The table below lists the maximum gap near the Fermi level and change in volume per atom of 9 point defects in crystals that contain arsenic, all calculated with PBE in the unnamed code.

```
crystal      crystal structure                      defect  max. gap near the Fermi level (eV)  change in volume (%)
AlGaAsP             I2_12_12_1  Te-doped, cell of 32 atoms                               1.265                   1.8
Al5As2P3                   R3m   S-doped, cell of 40 atoms                               1.178                  -1.0
Li4Zn4AsP3               P-43m   C-doped, cell of 48 atoms                               1.177                  -3.1
Al2Ga4As3P3                 Cm  Si-doped, cell of 36 atoms                               1.036                   0.5
Al6GaAs2P5                 R3m  Si-doped, cell of 42 atoms                               0.889                   0.0
GaAlAs2                    R3m  Be-doped, cell of 28 atoms                               0.773                  -2.1
Ga2AsP                      C2  Se-doped, cell of 36 atoms                               0.610                   2.1
AgBiAsI                    R3m                       25% S                               0.415                   0.7
Cs6InAs3                P2_1/m  Hg-doped, cell of 40 atoms                               0.339                   0.0
```

If we set the change in volume per atom against the maximum gap near the Fermi level, no clear pattern emerges for these crystals. No crystal in the table exceeds Se-doped Ga2AsP in change in volume per atom, which reaches 2.1 % there, and none falls below C-doped Li4Zn4AsP3, at -3.1 %.